# Crystals that contain copper, computed formation energy and density

Calculations with PBEsol in the unnamed code gave formation energy and density for 7 crystals that contain copper. The results are listed below. Unlike the other values, the mean atomic mass is fixed by the formula.

| crystal | mean atomic mass (u) | formation energy (eV/atom) | density (g/cm³) |
|---|---|---|---|
| CaCuBi (P6_3/mmc) | 104 | −0.4893 | 7.21 |
| Cd2Cu4Si2Te3Se5 (Cm) | 82 | −0.1802 | 5.63 |
| ZnCu (R-3m) | 64 | −0.0663 | 8.66 |
| Al6Cu5Pt (Pmmm) | 56 | −0.3232 | 7.08 |
| Sr2CuTeO6 (I4/m) | 46 | −1.8716 | 6.16 |
| AlCu2BS4 (I-4) | 37 | −0.6259 | 3.84 |
| Al5CuO8 (Pmna) | 23 | −2.6812 | 4.19 |

ZnCu has the highest formation energy in the table, −0.0663 eV/atom. The lowest formation energy belongs to Al5CuO8, with −2.6812 eV/atom. Where the formation energy is higher, the mean atomic mass is mostly higher too. Compare ZnCu and CaCuBi. For ZnCu, the formation energy is −0.0663 eV/atom, for CaCuBi it is −0.4893 eV/atom. So the formation energy of ZnCu is higher. But the mean atomic mass of ZnCu, 64 u, is lower than that of CaCuBi, 104 u.